We calculated maximum atomic orbital moment and net spin moment per atom for 10 crystals of space group Pmmm. The method was PBEsol+SOC. The program was VASP. The results are listed below. The crystal structures were relaxed with PBEsol before these calculations. Unlike the other columns, the mean atomic mass needs no calculation. It is fixed by the formula.

```
crystal     max. orbital moment of an atom (μB)  mean atomic mass (u)  net moment per atom (μB)
MnAlNiRh                                  0.022                  60.9                     1.096
MnZnNiRh                                  0.022                  70.5                     1.044
MnGaNiRh                                  0.022                  71.6                     1.107
MnAlNiIr                                  0.033                  83.2                     1.079
Mn2PdPt                                   0.067                 102.8                     2.175
FeCoNiPt                                  0.080                  92.1                     1.362
FeCoPdPt                                  0.091                 104.1                     1.352
AlFeNiIr                                  0.091                  83.4                     0.860
Co3Ni7PdPt                                0.105                  74.1                     0.848
CoCuPdPt                                  0.168                 106.0                     0.643
```

The 5 crystals that contain manganese have a mean maximum atomic orbital moment of 0.033 μB. The others have a mean of 0.107 μB. A larger maximum atomic orbital moment tends to go with a higher mean atomic mass. Compare Co3Ni7PdPt with Mn2PdPt. The maximum atomic orbital moment of Co3Ni7PdPt, 0.105 μB, is larger than the 0.067 μB of Mn2PdPt. The mean atomic mass of Co3Ni7PdPt, 74.1 u, is lower than the 102.8 u of Mn2PdPt. This goes against the tendency.